Calculations with PBEsol in VASP 6.6.1 give the effective electron mass, Debye temperature and bulk modulus of the 20 crystals of four elements collected in the table.

| crystal | structure | electron mass (mₑ) | elastic Debye temperature (K) | bulk modulus (GPa) |
|---|---|---|---|---|
| K2Na2Br2O | I4/mmm | 0.4 | 212.8 | 19 |
| Ca2ZrTiO6 | P4mm | 0.8 | 442.7 | 109 |
| MgGeAsP | I2_12_12_1 | 0.2 | 321.4 | 63 |
| Nb4Fe4SbAs3 | P-43m | 0.3 | 454.9 | 201 |
| Ba2HfTiO6 | Fm-3m | 0.6 | 535.3 | 177 |
| AlInCu2O4 | R-3m | 0.5 | 423.9 | 152 |
| Al8Sb4AsP3 | I-4m2 | 0.2 | 352.8 | 66 |
| K3NaTe2O6 | P-3 | 1.2 | 266.4 | 27 |
| SiGe3N4O2 | P1 | 0.4 | 559.3 | 90 |
| Cd4SiSnO8 | F-43m | 0.2 | 346.4 | 149 |
| MgZnCd2Se4 | Amm2 | 0.1 | 210.8 | 54 |
| Zr3TiNi4Sn4 | P-43m | 0.6 | 395.8 | 135 |
| GaBAsP | R3m | 0.3 | 515.6 | 103 |
| NaAlCd2Te4 | I-42m | 0.1 | 146.9 | 34 |
| Al4Ga2As5P | P3m1 | 0.1 | 372.9 | 74 |
| LuY2ScO6 | P-6m2 | 0.9 | 470.5 | 156 |
| Sc2Ga2InN5 | C2/m | 0.5 | 633.0 | 201 |
| MgZnCdO3 | P2_1/m | 0.2 | 462.4 | 157 |
| BaSc2TiO6 | Imm2 | 3.3 | 506.9 | 137 |
| ScAlBi2O6 | P-6m2 | 0.3 | 366.5 | 156 |

Dividing the table into the 3 crystals that contain sodium and those that do not gives mean bulk modulus values of 27 GPa and 128 GPa respectively. Crystals with a higher bulk modulus mostly have a higher Debye temperature as well. Compare ScAlBi2O6 with SiGe3N4O2. The bulk modulus of ScAlBi2O6 is 156 GPa, that of SiGe3N4O2 90 GPa, and yet the Debye temperature of ScAlBi2O6 (366.5 K) is lower than that of SiGe3N4O2 (559.3 K). A similar departure is seen with AlInCu2O4 and GaBAsP. The bulk modulus of AlInCu2O4 is higher than that of GaBAsP, 152 GPa against 103 GPa, but its Debye temperature, 423.9 K, is lower than that of GaBAsP, which is 515.6 K.